The values of volume per atom and minimum optical phonon frequency in the table come from WC calculations in SIESTA on 16 crystals that contain germanium.

| crystal | structure | volume per atom (Å³) | min. optical phonon at Γ (cm⁻¹) |
|---|---|---|---|
| Si4GeC3 | P-43m | 12.8 | 198.5 |
| HgGeH6 | Fm-3m | 12.1 | 178.1 |
| SiGeO4 | Cmmm | 8.8 | 140.7 |
| Ni3Ge | Cu3Au type | 11.1 | 140.4 |
| Hf2SiGeO8 | I-4 | 10.0 | 137.1 |
| SiGe2C | Pmm2 | 16.2 | 129.0 |
| NiRuGe2 | P4/mmm | 13.3 | 118.4 |
| NaGe2 | CdI2 type | 23.8 | 113.5 |
| Nb4GeC3 | P-43m | 16.2 | 108.9 |
| SiGe | Pmma | 21.7 | 90.2 |
| Ge3N4 | P6_3/m | 12.7 | 86.7 |
| Si2GeSn | P3m1 | 24.4 | 58.9 |
| Ge2TeS | Pm | 24.6 | 54.5 |
| BaGeF6 | R-3m | 13.8 | 50.6 |
| GePb2C | R3m | 25.6 | 37.5 |
| Ge4TeSe2S | Pmm2 | 23.3 | -97.2 |

The minimum optical phonon frequency reaches its maximum for Si4GeC3 (198.5 cm⁻¹) and its minimum for Ge4TeSe2S (-97.2 cm⁻¹). Crystals with a higher minimum optical phonon frequency mostly have a smaller volume per atom. One exception involves NaGe2 and BaGeF6. The minimum optical phonon frequency of NaGe2 is higher (113.5 cm⁻¹ against 50.6 cm⁻¹), but its volume per atom is larger (23.8 Å³ against 13.8 Å³). The phonon table uses negative numbers for imaginary frequencies. Each of these signals that the structure, as given, is not stable in this form.